Below are 12 films with (100) faces. Their surface energy and mean nearest-neighbour distance come from calculations with SevenNet-l3i5 in SevenNet.

```
crystal           crystal structure    film  surface energy (J/m²)  mean nearest-neighbour distance (Å)
CaPbO2(100)                    Pmma   4.9 Å                  0.229                               2.2346
NaLiGa2Te4(100)                 I-4  13.5 Å                  0.277                               2.6789
NaFe2Sb2(100)                I4/mmm   6.9 Å                  0.628                               2.6249
Al2Ga3As2P3(100)               Imm2   5.9 Å                  0.757                               2.3792
CrCS(100)                    Pmn2_1   4.3 Å                  0.814                               1.7875
Pd2SiGe(100)                 Pmn2_1   6.9 Å                  0.938                               2.4461
TeO3(100)                      Pnma  10.6 Å                  0.950                               1.9095
ZrCuSiAs(100)                P4/nmm   3.6 Å                  1.258                               2.4960
CoGe(100)                      C2/m   5.8 Å                  1.577                               2.3624
MnP(100)                       Pnma  10.3 Å                  2.269                               2.2585
Ni2Ir3(100)                    C2/m  11.3 Å                  2.553                               2.5620
NbCrC(100)                   P4/nmm   6.2 Å                  2.693                               1.9944
```

The largest mean nearest-neighbour distance belongs to NaLiGa2Te4(100), with 2.6789 Å. The smallest mean nearest-neighbour distance belongs to CrCS(100), with 1.7875 Å. The surface energy does not tell us much about the mean nearest-neighbour distance in this table. There is no clear pattern. Pd2SiGe(100) and TeO3(100) have almost the same surface energy, 0.938 J/m² and 0.950 J/m². But their mean nearest-neighbour distance is clearly different: 2.4461 Å for Pd2SiGe(100) and 1.9095 Å for TeO3(100).